For 6 crystals that contain tantalum I computed the band gaps with HSE06@PBE in GPAW, and the results are collected in the table below. The crystal structures were relaxed beforehand with PBE. The mean atomic mass is included for reference and follows from the formula, not from any calculation.

| crystal | structure | mean atomic mass (u) | band gap (eV) |
|---|---|---|---|
| TaInPb2O6 | P4/mmm | 81 | 3.1 |
| LuTaO4 | C2/c | 70 | 6.0 |
| Ba2LaTaO6 | Fm-3m | 69 | 5.2 |
| Ta3NbO10 | Pmm2 | 57 | 3.6 |
| Sr2TaInO6 | C2/m | 57 | 5.6 |
| TaNbH2O6 | R-3 | 37 | 3.9 |

Comparing the band gap with the mean atomic mass row by row, no consistent pattern shows up. The band gap spans from 3.1 eV for TaInPb2O6 up to 6.0 eV for LuTaO4.

These results do not show whether each crystal can be made in practice, and some of them exist only on paper.